For 9 crystals that contain silicon, the volume per atom, bulk modulus and shear modulus were calculated with PET-OMat-S, using UPET 0.3.1. The values are given in the table below.

| crystal | structure | volume per atom (Å³) | bulk modulus (GPa) | shear modulus (GPa) |
|---|---|---|---|---|
| FeSiGe | Ima2 | 13.46 | 141.57 | 79.8 |
| CoNi2RuSi8 | P4/mmm | 13.65 | 158.72 | 48.5 |
| Si4GeSn5 | R3m | 28.25 | 46.94 | 24.8 |
| Pd3PtSi3Ge | Cc | 15.55 | 143.60 | 55.8 |
| NiIrSi2 | Pmn2_1 | 13.54 | 185.55 | 83.1 |
| Co6Pt2SiGe3 | P3m1 | 12.73 | 155.60 | 29.5 |
| Co2NiPtSi8 | I4/mmm | 13.71 | 155.41 | 49.2 |
| Al3Co4SiGe4 | I-42m | 14.75 | 124.36 | 43.0 |
| PdSi | P2_13 | 14.52 | 138.28 | 15.2 |

Of the crystals listed, NiIrSi2 has the highest bulk modulus, at 185.55 GPa, and Si4GeSn5 the lowest, at 46.94 GPa. For most entries, a larger volume per atom is accompanied by a lower bulk modulus. An exception is found in CoNi2RuSi8 and FeSiGe: CoNi2RuSi8 has the larger volume per atom of the two (13.65 Å³ against 13.46 Å³), yet its bulk modulus is higher than that of FeSiGe (158.72 GPa against 141.57 GPa). The 3 crystals that contain nickel have a mean bulk modulus of 166.56 GPa, the others one of 125.06 GPa.